Calculated maximum shift of a host atom, defect formation energy, outward shift of the neighbours and gap between filled and empty levels of point defects in crystals that contain carbon

In this example, 17 point defects in crystals that contain carbon are compared. Their maximum shift of a host atom, defect formation energy, outward shift of the neighbours and gap between filled and empty levels were calculated with PBEsol, using VASP.

```json
[
  {"crystal": "Si5CN8", "crystal structure": "I-4", "defect": "Si vacancy (site 2 of 2), cell of 55 atoms", "max. shift of a host atom (Å)": 0.086, "defect formation energy (eV)": 10.398, "mean outward shift of neighbours (Å)": 0.0, "gap between filled and empty levels (eV)": 0.3},
  {"crystal": "CaMgC2O6", "crystal structure": "R-3", "defect": "C vacancy, cell of 39 atoms", "max. shift of a host atom (Å)": 0.371, "defect formation energy (eV)": 10.024, "mean outward shift of neighbours (Å)": -0.2, "gap between filled and empty levels (eV)": 0.0},
  {"crystal": "TiC", "crystal structure": "zinc blende", "defect": "Ti vacancy, cell of 53 atoms", "max. shift of a host atom (Å)": 0.266, "defect formation energy (eV)": 8.251, "mean outward shift of neighbours (Å)": 0.3, "gap between filled and empty levels (eV)": 0.0},
  {"crystal": "Si5GeC6", "crystal structure": "P3m1", "defect": "Si vacancy (site 3 of 5), cell of 47 atoms", "max. shift of a host atom (Å)": 0.323, "defect formation energy (eV)": 7.285, "mean outward shift of neighbours (Å)": 0.3, "gap between filled and empty levels (eV)": 0.4},
  {"crystal": "Si4SnC5", "crystal structure": "R3m", "defect": "Si vacancy (site 2 of 4), cell of 39 atoms", "max. shift of a host atom (Å)": 0.303, "defect formation energy (eV)": 7.139, "mean outward shift of neighbours (Å)": 0.3, "gap between filled and empty levels (eV)": 0.0},
  {"crystal": "CsRbB2C14", "crystal structure": "Imm2", "defect": "B vacancy, cell of 35 atoms", "max. shift of a host atom (Å)": 0.255, "defect formation energy (eV)": 6.816, "mean outward shift of neighbours (Å)": -0.1, "gap between filled and empty levels (eV)": 1.0},
  {"crystal": "CaCO3", "crystal structure": "R-3c", "defect": "C vacancy, cell of 29 atoms", "max. shift of a host atom (Å)": 1.074, "defect formation energy (eV)": 6.656, "mean outward shift of neighbours (Å)": -0.5, "gap between filled and empty levels (eV)": 3.0},
  {"crystal": "Al2CO", "crystal structure": "P-6m2", "defect": "O vacancy, cell of 31 atoms", "max. shift of a host atom (Å)": 0.045, "defect formation energy (eV)": 5.556, "mean outward shift of neighbours (Å)": 0.0, "gap between filled and empty levels (eV)": 1.4},
  {"crystal": "TiSi2C3", "crystal structure": "P3m1", "defect": "Si vacancy (site 1 of 4), cell of 47 atoms", "max. shift of a host atom (Å)": 1.203, "defect formation energy (eV)": 5.529, "mean outward shift of neighbours (Å)": 0.3, "gap between filled and empty levels (eV)": 0.6},
  {"crystal": "B4C", "crystal structure": "R-3m", "defect": "B vacancy (next to 5 B and 1 C), cell of 29 atoms", "max. shift of a host atom (Å)": 0.181, "defect formation energy (eV)": 4.434, "mean outward shift of neighbours (Å)": 0.1, "gap between filled and empty levels (eV)": 0.0},
  {"crystal": "GeSiC2", "crystal structure": "P3m1", "defect": "C-on-Si antisite (site 2 of 2), cell of 32 atoms", "max. shift of a host atom (Å)": 0.218, "defect formation energy (eV)": 4.284, "mean outward shift of neighbours (Å)": -0.2, "gap between filled and empty levels (eV)": 1.1},
  {"crystal": "Cs2PtC2", "crystal structure": "P-3m1", "defect": "C vacancy, cell of 29 atoms", "max. shift of a host atom (Å)": 0.216, "defect formation energy (eV)": 4.046, "mean outward shift of neighbours (Å)": -0.2, "gap between filled and empty levels (eV)": 0.4},
  {"crystal": "SiC", "crystal structure": "P6_3mc", "defect": "C vacancy (site 1 of 3), cell of 47 atoms", "max. shift of a host atom (Å)": 0.061, "defect formation energy (eV)": 3.426, "mean outward shift of neighbours (Å)": 0.0, "gap between filled and empty levels (eV)": 0.2},
  {"crystal": "Hf2Si3C5", "crystal structure": "P3m1", "defect": "Si-on-C antisite (site 4 of 5), cell of 30 atoms", "max. shift of a host atom (Å)": 0.313, "defect formation energy (eV)": 1.702, "mean outward shift of neighbours (Å)": 0.3, "gap between filled and empty levels (eV)": 0.7},
  {"crystal": "MgGeCS", "crystal structure": "Pmm2", "defect": "S-on-Ge antisite, cell of 32 atoms", "max. shift of a host atom (Å)": 0.382, "defect formation energy (eV)": 1.668, "mean outward shift of neighbours (Å)": -0.2, "gap between filled and empty levels (eV)": 0.5},
  {"crystal": "TiSiC2", "crystal structure": "P3m1", "defect": "Ti-on-Si antisite (site 2 of 2), −1.5% biaxial strain in the (0001) plane, cell of 32 atoms", "max. shift of a host atom (Å)": 0.105, "defect formation energy (eV)": 0.654, "mean outward shift of neighbours (Å)": 0.1, "gap between filled and empty levels (eV)": 1.0},
  {"crystal": "Al2CS", "crystal structure": "R3m", "defect": "S-on-C antisite, cell of 28 atoms", "max. shift of a host atom (Å)": 0.387, "defect formation energy (eV)": -0.964, "mean outward shift of neighbours (Å)": 0.3, "gap between filled and empty levels (eV)": 0.0}
]
```

No clear relation between outward shift of the neighbours and maximum shift of a host atom can be seen in this table. Here the defects carry no charge. Atoms are taken from or given to the pure elements when the energies are calculated.